The table lists density, mean nearest-neighbour distance and formation energy for 14 crystals that contain ruthenium. All values were calculated with PBE in VASP.

| crystal | structure | density (g/cm³) | mean nearest-neighbour distance (Å) | formation energy (eV/atom) |
|---|---|---|---|---|
| La2TiRuO6 | R-3 | 6.969 | 2.072 | -2.780 |
| NbRu3O8 | R-3 | 7.247 | 2.013 | -1.343 |
| Li3Ni3RuO8 | R-3m | 4.916 | 1.982 | -1.187 |
| RuSi | Pnma | 7.854 | 2.453 | -0.554 |
| Pd2Ru2Si3Ge | Pm | 8.159 | 2.437 | -0.542 |
| PtRuSiGe | Pmn2_1 | 10.910 | 2.479 | -0.514 |
| PdRuSiGe | Pmn2_1 | 8.582 | 2.459 | -0.477 |
| NiIrRu2Si8 | R3m | 6.312 | 2.412 | -0.350 |
| MgRuSn4 | I4/mcm | 7.467 | 2.866 | -0.194 |
| Co2RuSi | Heusler | 8.543 | 2.498 | -0.046 |
| Ru3Os | Imm2 | 14.749 | 2.662 | -0.009 |
| NiRu5 | P-3m1 | 11.666 | 2.616 | 0.045 |
| Co3Ru | C2/m | 9.939 | 2.505 | 0.150 |
| Ru2TeC | Pmn2_1 | 9.069 | 2.155 | 0.314 |

In most pairs of crystals, the one with the higher density also has the larger mean nearest-neighbour distance. The tendency fails for PtRuSiGe and MgRuSn4. The density is 10.910 g/cm³ for PtRuSiGe and 7.467 g/cm³ for MgRuSn4. The mean nearest-neighbour distance is 2.479 Å for PtRuSiGe and 2.866 Å for MgRuSn4, so that of PtRuSiGe is smaller. The mean nearest-neighbour distance is largest for MgRuSn4 (2.866 Å). It is smallest for Li3Ni3RuO8 (1.982 Å).

With PBE, calculated volumes are usually slightly larger than experiment. This makes the densities slightly too low.